Using SevenNet 0.13.0 with SevenNet-0, the outward shift of the neighbours and defect formation energy were calculated for 7 point defects in crystals that contain oxygen, and the results are gathered in the table.

```
crystal    crystal structure                                             defect  mean outward shift of neighbours (Å)  defect formation energy (eV)
ZrHfO4                I4_1/a                       Hf vacancy, cell of 23 atoms                                 0.226                        15.782
ZrTi3O8                   Cm                       Zr vacancy, cell of 47 atoms                                 0.205                        12.582
MgO                rock salt                       Mg vacancy, cell of 53 atoms                                 0.127                         6.992
CaMg4O5                 R-3m                       Ca vacancy, cell of 39 atoms                                 0.102                         6.516
Si3GeO8                 Cmmm  Ge-on-Si antisite (site 1 of 2), cell of 24 atoms                                 0.067                         3.229
Ba3ZrSnO7               I4mm         Ba vacancy (site 1 of 3), cell of 23 atoms                                 0.057                         7.699
SiO2                P4_12_12                        O vacancy, cell of 23 atoms                                -0.298                         5.307
```

The highest defect formation energy in the table belongs to the Hf vacancy in ZrHfO4 (15.782 eV), and the lowest to the Ge-on-Si antisite in Si3GeO8 (3.229 eV). Broadly, crystals with a larger outward shift of the neighbours also tend to have a higher defect formation energy.

Still, there are departures from the trend, such as the Ca vacancy in CaMg4O5 and the Ba vacancy in Ba3ZrSnO7. Here the Ca vacancy in CaMg4O5 has the larger outward shift of the neighbours, at 0.102 Å against 0.057 Å, while its defect formation energy is lower, at 6.516 eV against 7.699 eV. On average, the defect formation energy comes to 12.021 eV for the 3 crystals that contain zirconium and to 5.511 eV for the others.